This brief covers 8 crystals of space group P4/mmm that contain iodine. Their band gap and lattice parameter a, as listed in the table, were calculated with r2SCAN in GPAW.

| crystal | band gap (eV) | a (Å) |
|---|---|---|
| K2IBr | 4.73 | 4.862 |
| Na2IBr | 4.60 | 4.415 |
| Rb2IBr | 4.57 | 5.084 |
| CsPbI2Cl | 1.73 | 6.384 |
| CsCdIBr2 | 0.88 | 5.582 |
| Li2IBr | 5.27 | 4.106 |
| Cs2AuBiI6 | 0.00 | 6.026 |
| CsHgIBr2 | 0.00 | 5.680 |

The lattice parameter a ranges from 4.106 Å for Li2IBr to 6.384 Å for CsPbI2Cl. As a rule, though not without exception, the crystals with a larger band gap show a smaller lattice parameter a. The tendency does not hold for CsPbI2Cl and CsHgIBr2. Although CsPbI2Cl has a larger band gap (1.73 eV, against 0.00 eV for CsHgIBr2), its lattice parameter a of 6.384 Å is larger than the 5.680 Å of CsHgIBr2. Separating the table into the 4 crystals that contain caesium and the rest gives mean values of lattice parameter a of 5.918 Å and 4.617 Å, respectively.